Summary of shear modulus, bulk modulus and maximum zone-centre phonon frequency without LO shift for crystals that contain copper

The table below lists the shear modulus, bulk modulus and maximum zone-centre phonon frequency without LO shift of 12 crystals that contain copper. All values were calculated with MACE-MPA-0 in MACE.

| crystal | structure | shear modulus (GPa) | bulk modulus (GPa) | max. phonon at Γ, no LO shift (cm⁻¹) |
|---|---|---|---|---|
| ScGa3Cu4O8 | P-3m1 | 43.9 | 123.92 | 679 |
| VCuSO2 | P4/mmm | 52.1 | 112.25 | 598 |
| Cu3AgO2 | R-3m | 5.1 | 71.71 | 587 |
| ScCuSn2O6 | R3 | 56.1 | 131.15 | 584 |
| Zn3CuO4 | Pm | 29.8 | 124.74 | 496 |
| Cu2PdPtO4 | P2/m | 29.2 | 119.13 | 464 |
| Al3NiCu2 | P-3m1 | 42.3 | 142.48 | 312 |
| Al6Cu5Ag | Pmmm | 24.3 | 106.73 | 283 |
| MnAlCdCu | P4mm | 43.4 | 98.74 | 270 |
| Fe2CoCu | Cmmm | 62.2 | 161.05 | 269 |
| Co3Cu | P4/mmm | 85.9 | 177.94 | 240 |
| CuAu5Sn6 | C2/m | 16.6 | 73.16 | 179 |

No consistent pattern links the maximum zone-centre phonon frequency without LO shift to the bulk modulus here.